This table summarises the band gap and effective electron mass of 7 crystals that contain scandium. The values are not measured but were calculated with r2SCAN+D3(BJ) in the unnamed plane-wave code. Relaxation of the crystal structures was carried out in advance with PBE.

```
crystal           band gap (eV)  electron mass (mₑ)
Y2ScInN4 (I-4m2)           1.23               0.351
Sc2AlInN4 (Cm)             1.72               0.531
Sc2Al2InN5 (Cm)            2.08               0.570
Sc2Ga2InN5 (Cm)            2.14               0.225
Sc2AlGaInN5 (Cm)           2.17               0.578
ScInN2 (C2)                2.17               0.228
ScAlGa2N4 (Pm)             3.06               0.279
```

No clear relation between the effective electron mass and the band gap is evident in this table. A mean effective electron mass of 0.489 mₑ is found for the 4 crystals that contain aluminium, as against 0.268 mₑ for the rest of the table. Of the crystals listed, Sc2AlGaInN5 has the largest effective electron mass, at 0.578 mₑ, and Sc2Ga2InN5 the smallest effective electron mass, at 0.225 mₑ.

A calculation of this type says nothing about whether a given crystal can be made, and some of those listed here exist only on paper.